## Survey of crystals that contain bismuth with respect to effective hole mass, formation energy and volume per atom

Listed below are 6 crystals that contain bismuth together with their effective hole mass, formation energy and volume per atom. Each value is the result of an r2SCAN calculation performed in VASP.

| crystal | structure | hole mass (mₑ) | formation energy (eV/atom) | volume per atom (Å³) |
|---|---|---|---|---|
| Sc2TiBiO6 | R3 | 3.9 | -3.00 | 12.6 |
| ScFeBi2O6 | R-3 | 1.6 | -1.97 | 13.2 |
| TaPb2BiO6 | C2/m | 0.5 | -1.92 | 15.1 |
| NaBiSO | I4_1md | 0.3 | -1.02 | 19.1 |
| AgAu3Bi4O8 | Imm2 | 1.7 | -0.84 | 18.0 |
| LiAgBi2I8 | C2/m | 1.1 | -0.78 | 39.7 |

The largest volume per atom in the table belongs to LiAgBi2I8 (39.7 Å³), the smallest to Sc2TiBiO6 (12.6 Å³). As a rule, the crystals whose formation energy is higher are also those whose volume per atom is larger. The tendency is not without exceptions. The tendency does not hold for AgAu3Bi4O8 and NaBiSO: with -0.84 eV/atom the formation energy of AgAu3Bi4O8 is higher than the -1.02 eV/atom of NaBiSO, while the volume per atom of AgAu3Bi4O8, 18.0 Å³, is smaller than that of NaBiSO, 19.1 Å³.